The change in volume per atom and distance to the site's neighbours shown here for 7 point defects in crystals that contain oxygen are calculated values. UPET was used, with PET-OMat-S as the method.

```
crystal  crystal structure                      defect  change in volume (%)  mean distance to neighbours (Å)
ZnI2O6                P2_1                      25% Si                −1.486                            1.633
TiO2                P6_222                     16.7% N                 2.294                            1.902
WO3              ReO3 type                     16.7% N                 2.130                            1.970
HfTiO4              P2_1/m  Pd-doped, cell of 24 atoms                 0.846                            1.975
Ta2O5                 Pmmn                    12.5% Zr                 1.570                            2.095
NaCoO2                R-3m                    7.14% Cl                 5.401                            2.236
Li3PO4               P-43n  Pb-doped, cell of 32 atoms                 7.024                            2.547
```

A tendency can be seen for the change in volume per atom to be larger in crystals whose distance to the site's neighbours is larger. An exception is found for Pd-doped HfTiO4 and TiO2 with 16.7% N: the distance to the site's neighbours of Pd-doped HfTiO4 is larger (1.975 Å against 1.902 Å), yet its change in volume per atom is smaller (0.846 % against 2.294 %). The change in volume per atom of Pb-doped Li3PO4, 7.024 %, is the largest value in the table. At the other end, −1.486 % is obtained for ZnI2O6 with 25% Si.